Here are 9 crystals that contain copper with their Drude plasma energy, minimum optical phonon frequency, bulk modulus and formation energy, calculated with PBEsol using the unnamed plane-wave code.

| crystal | structure | Drude plasma energy (eV) | min. optical phonon at Γ (cm⁻¹) | bulk modulus (GPa) | formation energy (eV/atom) |
|---|---|---|---|---|---|
| AlCuRh2 | P4/mmm | 4.79 | 95.94 | 217.8 | -0.517 |
| Cu2AgRu | P3m1 | 6.26 | 64.48 | 184.6 | 0.289 |
| TiNbCu2 | Pmmm | 6.18 | 125.12 | 160.4 | -0.001 |
| Hf2AlCu | Heusler | 2.54 | 90.52 | 130.0 | -0.192 |
| Ti3Cu2W | P4/mmm | 4.18 | 101.32 | 155.8 | -0.057 |
| InNi2Cu | P4/mmm | 4.43 | 125.89 | 165.8 | -0.080 |
| Al5Cu | P2/m | 9.46 | 70.41 | 91.9 | -0.024 |
| AlCu2Ag | P4mm | 8.16 | 116.36 | 134.6 | -0.080 |
| Al3NiCuPt | Amm2 | 6.48 | 106.47 | 156.9 | -0.503 |

The highest Drude plasma energy belongs to Al5Cu (9.46 eV), while Hf2AlCu has the lowest (2.54 eV). The Drude plasma energy and the formation energy don't seem to be related in any clear way here.